## Densities of states near the Fermi level for a set of crystals of space group P4/mmm

Calculations with PBE in FLEUR MaX-R8.1 gave the densities of states near the Fermi level of the 8 crystals of space group P4/mmm in this table. All crystal structures had first been relaxed with r2SCAN. Only the mean atomic mass is taken from the formula. The calculations do not supply it.

| crystal | DOS within 0.2 eV of the Fermi level (states/eV per atom) | mean atomic mass (u) |
|---|---|---|
| ZrTaC2 | 0.287 | 74 |
| MgZn3Bi2S | 0.386 | 96 |
| Al5Mo3 | 0.686 | 53 |
| Ta2Al5Ru | 0.530 | 75 |
| ZrTaGe2 | 0.526 | 104 |
| Al5RuW2 | 0.556 | 75 |
| ZrTaSi2 | 0.534 | 82 |
| TaNbC2 | 0.337 | 74 |

Across this table, mean atomic mass and density of states near the Fermi level vary without a clear connection. For the 3 crystals that contain aluminium, the mean density of states near the Fermi level is 0.591 states/eV per atom. For the rest it is 0.414 states/eV per atom.